### Calculated density and volume per atom of crystals of four elements

Calculations with PBEsol in VASP 6.6.1 were carried out for 11 crystals of four elements, and the resulting density and volume per atom are collected below.

| crystal | density (g/cm³) | volume per atom (Å³) |
|---|---|---|
| In3Ni2Cu3Pd4 (P3m1) | 10.355 | 14.409 |
| MnPtSiGe (P2_1) | 10.608 | 13.725 |
| ZrHf2Si3N8 (P1) | 6.630 | 11.530 |
| SrSnSO2 (P4/mmm) | 5.289 | 16.979 |
| ZrTa3Si4C8 (I-4m2) | 7.013 | 12.469 |
| Hf3VWC5 (R3m) | 12.488 | 11.040 |
| Y3Sc2GaN6 (P2/m) | 5.548 | 12.731 |
| Co2NiPd2Si10 (Immm) | 5.380 | 13.790 |
| CaYCu3S4 (P-43m) | 3.829 | 21.581 |
| Hf3Ta3Al6C10 (P-3m1) | 9.039 | 11.359 |
| NaLaZn4P4 (P2/m) | 4.768 | 19.061 |

The largest volume per atom in the table is found for CaYCu3S4 (21.581 Å³), the smallest for Hf3VWC5 (11.040 Å³). Crystals with a larger volume per atom tend to have a lower density, though not without exceptions. One departure from this is found for In3Ni2Cu3Pd4 compared with ZrHf2Si3N8. The volume per atom is larger for In3Ni2Cu3Pd4 (14.409 Å³ against 11.530 Å³), but the density is higher (10.355 g/cm³ against 6.630 g/cm³). Since density equals mean atomic mass over volume per atom, the heavier atoms of In3Ni2Cu3Pd4 (90 u, compared with 46 u for ZrHf2Si3N8) make it the denser crystal, even though its volume per atom is larger.